# Calculated ionisation energy, surface energy and mean nearest-neighbour distance of films with (100) faces

Using GPAW at the PBE level, the ionisation energy, surface energy and mean nearest-neighbour distance were worked out for 8 films with (100) faces, as the table shows.

| crystal | crystal structure | film | ionisation energy (eV) | surface energy (J/m²) | mean nearest-neighbour distance (Å) |
|---|---|---|---|---|---|
| K4NaCl5(100) | C2/m | 12.8 Å | 4.822 | 0.33 | 2.97 |
| In2AsP(100) | Pmn2_1 | 6.4 Å | 5.069 | 0.55 | 2.59 |
| BaClF(100) | P4/nmm | 11.1 Å | 6.117 | 0.40 | 2.80 |
| GeTe(100) | Pnma | 6.0 Å | 4.200 | 0.07 | 2.73 |
| Nb2O5(100) | C2/m | 6.5 Å | 5.831 | 0.64 | 1.85 |
| Sr2ZrTiO6(100) | I4/m | 11.4 Å | 6.032 | 0.94 | 2.06 |
| Mg2Ti3O8(100) | C2/m | 4.9 Å | 5.384 | 0.75 | 1.91 |
| NaBiS2(100) | Fdd2 | 8.1 Å | 4.863 | 0.28 | 2.62 |

At one end of the range was BaClF(100), with an ionisation energy of 6.117 eV. At the other was GeTe(100), with 4.200 eV. Where the ionisation energy was higher, the surface energy was usually higher too. Not every pair followed this tendency. BaClF(100) had the higher ionisation energy (6.117 eV against 5.384 eV for Mg2Ti3O8(100)), yet its surface energy was lower: 0.40 J/m² against 0.75 J/m². Among the 3 crystals that contain oxygen, the ionisation energy averaged 5.749 eV, against 5.014 eV among the rest.